Maximum zone-centre phonon frequency without LO shift and transverse speed of sound across a set of crystals of three elements

Using VASP at the r2SCAN level, we computed the maximum zone-centre phonon frequency without LO shift and transverse speed of sound of 15 crystals of three elements. The table collects these results. No calculation is behind the mean atomic mass. The formula of each crystal determines it.

```
crystal                     max. phonon at Γ, no LO shift (cm⁻¹)  mean atomic mass (u)  transverse speed of sound (km/s)
AlBN2 (P3m1)                                             1023.06                 16.45                               6.6
BaSnO3 (cubic perovskite)                                 615.72                 60.81                               3.8
CaMg2As2 (P-3m1)                                          283.60                 47.71                               3.5
AlB3Sb4 (Amm2)                                            583.56                 68.31                               3.4
NbInO4 (P2/c)                                             808.16                 45.29                               3.3
HfRuSi (Pnma)                                             410.41                102.55                               3.0
InBAs2 (P-4m2)                                            581.75                 68.87                               3.0
CaCd2P2 (P-3m1)                                           256.51                 65.37                               2.8
In4SbP3 (Amm2)                                            308.28                 84.25                               2.4
CsGeCl3 (cubic perovskite)                                119.77                 62.38                               2.2
In4Sb3P (P-43m)                                           274.39                106.94                               2.1
Mg2TeSe (I-42d)                                           305.82                 63.80                               2.1
MgCdSe2 (R3m)                                             282.96                 73.66                               1.9
Al2InBi3 (P3m1)                                           290.77                132.62                               1.8
YCdPd (half-Heusler)                                      146.69                102.58                               1.7
```

The transverse speed of sound ranges from 1.7 km/s for YCdPd to 6.6 km/s for AlBN2. Compare the mean atomic mass with the transverse speed of sound: where the first is higher, the second is usually lower. A counterexample is found in HfRuSi and Mg2TeSe: 102.55 u against 63.80 u in mean atomic mass, so HfRuSi has the higher mean atomic mass, but 3.0 km/s against 2.1 km/s in transverse speed of sound, so its transverse speed of sound is higher. Averaged over the 3 crystals that contain boron, the transverse speed of sound is 4.3 km/s. For the remaining crystals the average is 2.5 km/s.